The following table gives calculated values for 9 crystals that contain magnesium: the formation energy, band gap and mean nearest-neighbour distance, obtained with r2SCAN-L in VASP. Note on the mass column: these values follow from the formulas and are not calculated results.

| crystal | structure | formation energy (eV/atom) | band gap (eV) | mean atomic mass (u) | mean nearest-neighbour distance (Å) |
|---|---|---|---|---|---|
| SrMg3 | Fm-3m | -0.008 | 0.000 | 40.13 | 3.2957 |
| MgGeAs2 | I-42d | -0.336 | 1.004 | 61.69 | 2.4882 |
| MgCu3O4 | Pm-3m | -1.188 | 0.000 | 34.87 | 2.1043 |
| MgTiN2 | P3m1 | -1.388 | 1.677 | 25.05 | 2.0198 |
| MgS | wurtzite | -1.606 | 3.974 | 28.18 | 2.4343 |
| Ca2MgSe3 | Cc | -1.724 | 3.322 | 56.90 | 2.6536 |
| Ca2MgS3 | Cc | -1.897 | 3.848 | 33.44 | 2.5295 |
| MgZnO2 | P-4m2 | -2.187 | 2.196 | 30.42 | 1.9684 |
| Mg3CuO4 | Pm-3m | -2.351 | 0.000 | 25.06 | 2.0992 |

Of the crystals in the table, SrMg3 has the largest mean nearest-neighbour distance (3.2957 Å) and MgZnO2 has the smallest mean nearest-neighbour distance (1.9684 Å). There is a general trend in the table. When the mean atomic mass is higher, the mean nearest-neighbour distance is in most cases larger as well. Not every pair follows the tendency. MgGeAs2 has the higher mean atomic mass (61.69 u, compared with 40.13 u for SrMg3), yet its mean nearest-neighbour distance is smaller (2.4882 Å, compared with 3.2957 Å).